### Calculated minimum direct gaps for crystals of space group P4mm

Below are the calculated minimum direct gaps of 10 crystals of space group P4mm. The calculations used TASK as implemented in GPAW. All crystals were first relaxed with r2SCAN, and the calculations were then performed on the relaxed structures. The mean atomic mass in the table comes from the formula of each crystal rather than from the calculations.

| crystal | mean atomic mass (u) | minimum direct gap (eV) |
|---|---|---|
| Sc2AlInN4 | 36 | 1.214 |
| Na2Mg2SbP | 41 | 2.397 |
| YSc2InN4 | 44 | 1.252 |
| K2Mg2SbP | 47 | 2.844 |
| BaTiO3 | 47 | 3.008 |
| PbTiO3 | 61 | 3.370 |
| Rb2Mg2SbP | 62 | 2.836 |
| SrTiPb2O6 | 65 | 2.143 |
| BaTiPb2O6 | 70 | 1.656 |
| Cs2Mg2SbP | 78 | 2.524 |

In this table, minimum direct gap and mean atomic mass show no clear relation to each other. Among these crystals, PbTiO3 has the largest minimum direct gap, 3.370 eV, and Sc2AlInN4 has the smallest, 1.214 eV.